**Computed elastic constant C11, Poisson's ratio, elastic constant C33 and minimum optical phonon frequency of crystals of space group P-4m2**

This page collects 9 crystals of space group P-4m2 together with their elastic constant C11, Poisson's ratio, elastic constant C33 and minimum optical phonon frequency, which we calculated with SevenNet-0 using SevenNet.

```
crystal,C11 (GPa),Poisson's ratio,C33 (GPa),min. optical phonon at Γ (cm⁻¹)
VAl2Mo5,378.43,0.3383,285,134.1
Ca2FeMoSi2,104.49,0.2395,33,117.4
Si7Sn,133.92,0.2891,113,90.9
TiCo3Rh3W,232.86,0.3920,279,80.9
HfNbO4,268.41,0.3728,211,75.0
Co3Rh3WMo,247.55,0.4071,264,71.0
CuBiTe2,51.43,0.4462,52,30.4
Th2BiPTe2,91.28,0.3628,106,30.3
Zr2HfTiSe8,120.90,0.4139,141,30.1
```

Of all the crystals in the table, VAl2Mo5 has the highest minimum optical phonon frequency at 134.1 cm⁻¹, while Zr2HfTiSe8 has the lowest at 30.1 cm⁻¹. As a rule of thumb for this table, a higher Poisson's ratio goes along with a lower minimum optical phonon frequency, though not in every case. TiCo3Rh3W and Th2BiPTe2 break the pattern: TiCo3Rh3W has the higher Poisson's ratio of the two (0.3920 versus 0.3628), and still its minimum optical phonon frequency (80.9 cm⁻¹) is higher than that of Th2BiPTe2 (30.3 cm⁻¹). Averaged over the 3 crystals that contain molybdenum, the minimum optical phonon frequency is 107.5 cm⁻¹, compared with 56.3 cm⁻¹ for the rest.